Listed below are the calculated mean nearest-neighbour distance and density of 18 crystals of space group C2/m. The calculations were done with PBE in VASP.

```
crystal      mean nearest-neighbour distance (Å)  density (g/cm³)
GeSb2Te4                                  2.9877              6.5
In3Ni                                     2.7951              7.6
Y2Al2SiGe                                 2.7689              4.6
Y2Cl3                                     2.7428              3.4
MgZn2Cd2Se5                               2.6926              6.0
W3MoSi6Ge2                                2.6251              9.4
Ni2Cu3                                    2.5158              8.9
Zr2HfMoS8                                 2.5009              4.4
Fe3Pd                                     2.4662              9.1
AlIn2Sb2N                                 2.3491              5.6
LaLuO3                                    2.2546              8.1
AlIn6N7                                   2.2298              7.8
Ta3Nb2C5                                  2.2296             11.6
Hf5Nb2N7                                  2.2189             12.2
W5Mo3N8                                   2.1833             13.4
Na2LiRh3O6                                2.1389              5.9
MgZnO2                                    2.1286              5.1
NaCuO2                                    1.9955              4.0
```

Knowing the mean nearest-neighbour distance of a crystal in this set tells one little about its density. The 4 crystals that contain nitrogen have a mean density of 9.8 g/cm³, compared with 6.8 g/cm³ for the remaining crystals. The density ranges from 3.4 g/cm³ for Y2Cl3 to 13.4 g/cm³ for W5Mo3N8. LaLuO3 and Hf5Nb2N7 have nearly the same mean nearest-neighbour distance (2.2546 Å and 2.2189 Å), but their density differs clearly: 8.1 g/cm³ for LaLuO3 and 12.2 g/cm³ for Hf5Nb2N7.